## Lattice parameters a of crystals with the rock-salt structure

VASP was used to calculate lattice parameters a at the BLYP+D3(BJ) level for 16 crystals with the rock-salt structure, and the table reports the values obtained. The column for mean atomic mass is derived from the composition alone.

```
crystal  mean atomic mass (u)  a (Å)
KBr                      59.5  6.514
SnTe                    123.2  6.354
InTe                    121.2  6.236
YSb                     105.3  6.123
CdSe                     95.7  5.686
NaCl                     29.2  5.503
CdS                      72.2  5.457
MgS                      28.2  5.119
LiCl                     21.2  4.985
ZrB                      51.0  4.859
CdO                      64.2  4.760
ZrC                      51.6  4.680
NiO                      37.3  4.208
TiH                      24.4  4.067
AlN                      20.5  4.017
VH                       26.0  3.852
```

Lattice parameter a ranges from 3.852 Å for VH to 6.514 Å for KBr. The data show a tendency for a higher mean atomic mass to go with a larger lattice parameter a.

The tendency does not hold for CdO compared with NaCl. Although the mean atomic mass of CdO is higher (64.2 u against 29.2 u), its lattice parameter a, 4.760 Å, is smaller than the 5.503 Å of NaCl. Another exception occurs for ZrC relative to MgS. Mean atomic mass: 51.6 u for ZrC, 28.2 u for MgS, so the mean atomic mass of ZrC is higher. Lattice parameter a: 4.680 Å for ZrC, 5.119 Å for MgS, so the lattice parameter a of ZrC is smaller. Series with one element varied down a group: CdO 4.760 Å, CdS 5.457 Å, CdSe 5.686 Å. The lattice parameter a increases at each step.